Gathered in the table are 16 crystals of space group P-3m1, together with their Debye temperature and longitudinal speed of sound as calculated with MACE using MACE-MPA-0.

```
crystal,elastic Debye temperature (K),longitudinal speed of sound (km/s)
CsNaI2,109.8,2.2
Pb6SeS5,198.8,3.3
Ba3CaRu2S9,211.6,4.3
CrPtSb2,226.1,3.7
CoAuSn2,239.5,3.8
LaYAu2O4,241.0,4.3
ThHf3Pd12,312.5,4.7
Ge3SeS2,313.9,4.8
FeNi4Pd,427.4,5.7
HfCrN2,434.3,5.1
Al3Co2Ir,501.1,6.3
Ba3Zr2TiO9,517.4,6.7
ScGa2InO6,534.0,6.9
FeMoP2,544.5,7.2
VWN2,591.0,7.2
Ta2VC3,619.0,7.1
```

Of the crystals in the table, Ta2VC3 has the highest Debye temperature, at 619.0 K, while CsNaI2 has the lowest, at 109.8 K. The data suggest that the longitudinal speed of sound is generally higher in crystals whose Debye temperature is higher. One pair that goes against it is CoAuSn2 and Ba3CaRu2S9. Although CoAuSn2 has the higher Debye temperature, 239.5 K compared with 211.6 K, its longitudinal speed of sound of 3.8 km/s is lower than the 4.3 km/s of Ba3CaRu2S9. Those 3 crystals in the table that contain sulfur show a mean Debye temperature of 241.4 K, the rest one of 407.5 K.